# Calculated minimum direct gap, refractive index and mean nearest-neighbour distance of crystals of three elements

Calculations with PBE in VASP 6.6.1 have given us the minimum direct gap, refractive index and mean nearest-neighbour distance of 11 crystals of three elements, which are set out in the table below.

```json
[
  {"crystal": "Ca4As2O", "structure": "I4/mmm", "minimum direct gap (eV)": 1.43, "long-wavelength refractive index": 2.9, "mean nearest-neighbour distance (Å)": 2.58},
  {"crystal": "LiMgAs", "structure": "half-Heusler", "minimum direct gap (eV)": 1.62, "long-wavelength refractive index": 2.8, "mean nearest-neighbour distance (Å)": 2.69},
  {"crystal": "MgZnTe2", "structure": "Pmc2_1", "minimum direct gap (eV)": 1.54, "long-wavelength refractive index": 2.6, "mean nearest-neighbour distance (Å)": 2.71},
  {"crystal": "ZrTiO4", "structure": "P-42_1m", "minimum direct gap (eV)": 2.37, "long-wavelength refractive index": 2.5, "mean nearest-neighbour distance (Å)": 1.99},
  {"crystal": "HfTiO4", "structure": "P-42_1m", "minimum direct gap (eV)": 2.41, "long-wavelength refractive index": 2.5, "mean nearest-neighbour distance (Å)": 1.99},
  {"crystal": "AlAgS2", "structure": "I-42d", "minimum direct gap (eV)": 1.88, "long-wavelength refractive index": 2.4, "mean nearest-neighbour distance (Å)": 2.35},
  {"crystal": "Be2SeS", "structure": "P-4m2", "minimum direct gap (eV)": 2.75, "long-wavelength refractive index": 2.4, "mean nearest-neighbour distance (Å)": 2.16},
  {"crystal": "YTaO4", "structure": "P2_1/c", "minimum direct gap (eV)": 3.85, "long-wavelength refractive index": 2.2, "mean nearest-neighbour distance (Å)": 2.03},
  {"crystal": "ZrHf3O8", "structure": "C222", "minimum direct gap (eV)": 4.27, "long-wavelength refractive index": 2.0, "mean nearest-neighbour distance (Å)": 2.07},
  {"crystal": "Ag2CO3", "structure": "C2/c", "minimum direct gap (eV)": 1.64, "long-wavelength refractive index": 2.0, "mean nearest-neighbour distance (Å)": 1.56},
  {"crystal": "KSbO3", "structure": "R-3", "minimum direct gap (eV)": 2.81, "long-wavelength refractive index": 1.8, "mean nearest-neighbour distance (Å)": 2.15}
]
```

Of all the entries, Ca4As2O shows the highest refractive index, namely 2.9, and KSbO3 the lowest, namely 1.8. As the minimum direct gap becomes larger, the refractive index generally becomes lower, though a few crystals may depart from this pattern. The comparison between HfTiO4 and Ag2CO3 runs the other way. Although the minimum direct gap of HfTiO4 is larger, at 2.41 eV against 1.64 eV, its refractive index is higher, at 2.5 against 2.0. The refractive index of LiMgAs and of Ag2CO3 differs clearly (2.8 and 2.0) even though their minimum direct gap is nearly identical (1.62 eV and 1.64 eV).